The table lists density of states near the Fermi level and work function for 14 films that contain cobalt, calculated with PBE in VASP 6.6.1. Before these calculations, the structures were relaxed with LDA.

```
crystal         crystal structure                    film  DOS within 0.2 eV of the Fermi level (states/eV per atom)  work function (eV)
Al3CoAu(11-20)               P3m1                   8.2 Å                                                        0.4                4.63
TiCoNiSi6(100)               I4mm                   7.2 Å                                                        0.4                4.69
CoNiSiGe(110)                P4mm                   8.9 Å                                                        0.6                4.76
AlCo(110)               CsCl type                   7.9 Å                                                        0.7                4.87
MnCo2Si(110)              Heusler                   7.8 Å                                                        0.7                4.79
AlCoW(0001)                P3_112                   8.5 Å                                                        0.7                4.55
Al3Co(111)             Cu3Au type                   4.3 Å                                                        0.7                4.47
CoRe3(10-10)                    –  9 Å, Re at the surface                                                        0.9                4.68
LaCo2Ge(11-20)               R-3m                   4.0 Å                                                        1.0                3.35
CoRe2W(10-10)                   –   9 Å, W at the surface                                                        1.1                4.50
Al2CoRu(100)                 P2_1                   9.3 Å                                                        1.2                4.43
CoIrRu(11-20)                P3m1                   6.6 Å                                                        1.3                4.51
Co4Ru3(100)                  C2/m                  12.4 Å                                                        1.6                4.83
Co2C(001)                    Pnnm                   4.2 Å                                                        1.7                5.06
```

Averaged over the 3 crystals that contain ruthenium, the density of states near the Fermi level is 1.4 states/eV per atom, against 0.8 states/eV per atom for the rest. Knowing the density of states near the Fermi level of a crystal in this table tells little about its work function.